The table lists the change in volume per atom and distance to the site's neighbours of 8 point defects in crystals that contain antimony, calculated with PBE in VASP.

| crystal | crystal structure | defect | change in volume (%) | mean distance to neighbours (Å) |
|---|---|---|---|---|
| Al4GaSb2As3 | R3m | Be-doped, cell of 30 atoms | -2.126 | 2.3957 |
| Al5SbAs4 | R3m | P-doped, cell of 30 atoms | -0.808 | 2.4301 |
| Al2In4Sb5As | P3m1 | Se-doped, cell of 36 atoms | -0.252 | 2.7468 |
| PdSbS | P2_13 | Pb-doped, cell of 24 atoms | 0.360 | 2.7446 |
| AlGa2SbAs2 | Cm | Bi-doped, cell of 36 atoms | 0.553 | 2.7172 |
| GaInSbAs | Pmm2 | 25% Ge | 1.389 | 2.6649 |
| PtSb2 | Pa-3 | 12.5% Bi | 1.661 | 2.8223 |
| Al2GaSb2As | Imm2 | Sn-doped, cell of 30 atoms | 2.601 | 2.8120 |

In most pairs of crystals, the one whose distance to the site's neighbours is larger also has the larger change in volume per atom. Take Se-doped Al2In4Sb5As and GaInSbAs with 25% Ge. The distance to the site's neighbours of Se-doped Al2In4Sb5As is larger, 2.7468 Å against 2.6649 Å, but its change in volume per atom, -0.252 %, is smaller than that of GaInSbAs with 25% Ge, 1.389 %.